Calculated values of lattice parameter a and shear modulus are tabulated for 8 crystals of the CsCl type. The method is r2SCAN and the program VASP.

```
crystal   a (Å)  shear modulus (GPa)
TiOs     3.0832                  146
AlIr     2.9944                  111
GaIr     3.0291                   59
ScGa     3.3423                   36
LuAg     3.5289                   33
PdSi     3.0368                   25
SnTe     3.8870                    9
KI       4.2926                    7
```

- The shear modulus tends to fall as the lattice parameter a rises.
- The tendency does not hold for TiOs and GaIr. Although TiOs has the larger lattice parameter a of the two (3.0832 Å, 3.0291 Å), its shear modulus of 146 GPa is higher than the 59 GPa of GaIr.
- TiOs has the highest shear modulus in the table (146 GPa) and KI the lowest (7 GPa).
- The lattice parameter a hardly differs between AlIr and PdSi (2.9944 Å, 3.0368 Å), while the shear modulus does: 111 GPa against 25 GPa.